For 11 films that contain selenium, the ionisation energy, electron affinity and band gap were calculated with HSE06 in VASP and collected in the table below. All crystal structures came from an earlier relaxation with PBE.

```json
[
  {"crystal": "MgHg2Te2Se(100)", "crystal structure": "I-4m2", "film": "4.6 Å", "ionisation energy (eV)": 5.910, "electron affinity (eV)": 3.939, "band gap (eV)": 2.0},
  {"crystal": "Cd5Te3Se2(010)", "crystal structure": "Cm", "film": "4.6 Å", "ionisation energy (eV)": 6.078, "electron affinity (eV)": 3.373, "band gap (eV)": 2.7},
  {"crystal": "Zn3TeSeS(11-20)", "crystal structure": "P3m1", "film": "8.2 Å", "ionisation energy (eV)": 6.105, "electron affinity (eV)": 3.372, "band gap (eV)": 2.7},
  {"crystal": "Zr2Ti2SeO7(100)", "crystal structure": "–", "film": "8 Å, Se at the surface", "ionisation energy (eV)": 7.791, "electron affinity (eV)": 3.961, "band gap (eV)": 3.8},
  {"crystal": "GeSn2Te2Se(11-20)", "crystal structure": "P3m1", "film": "4.3 Å", "ionisation energy (eV)": 5.117, "electron affinity (eV)": 3.729, "band gap (eV)": 1.4},
  {"crystal": "Hg2TeSe(11-20)", "crystal structure": "P3m1", "film": "9.1 Å", "ionisation energy (eV)": 5.790, "electron affinity (eV)": 4.461, "band gap (eV)": 1.3},
  {"crystal": "Pb6SeS5(100)", "crystal structure": "C2/m", "film": "12.8 Å", "ionisation energy (eV)": 4.931, "electron affinity (eV)": 3.239, "band gap (eV)": 1.7},
  {"crystal": "Zn2SeS(11-20)", "crystal structure": "P3m1", "film": "5.9 Å", "ionisation energy (eV)": 6.723, "electron affinity (eV)": 3.193, "band gap (eV)": 3.5},
  {"crystal": "SnSe(001)", "crystal structure": "rock salt", "film": "9.1 Å", "ionisation energy (eV)": 4.398, "electron affinity (eV)": 3.713, "band gap (eV)": 0.7},
  {"crystal": "Pb5Te2Se3(100)", "crystal structure": "C2/m", "film": "12.9 Å", "ionisation energy (eV)": 5.038, "electron affinity (eV)": 3.934, "band gap (eV)": 1.1},
  {"crystal": "Sn2SeS(11-20)", "crystal structure": "R-3m", "film": "4.2 Å", "ionisation energy (eV)": 5.307, "electron affinity (eV)": 3.408, "band gap (eV)": 1.9}
]
```

In most pairs of crystals, the one with the larger band gap also had the higher ionisation energy. Pb6SeS5(100) and Hg2TeSe(11-20) did not fit this. The band gap of Pb6SeS5(100) was larger (1.7 eV against 1.3 eV), but its ionisation energy, 4.931 eV, was lower than the 5.790 eV of Hg2TeSe(11-20).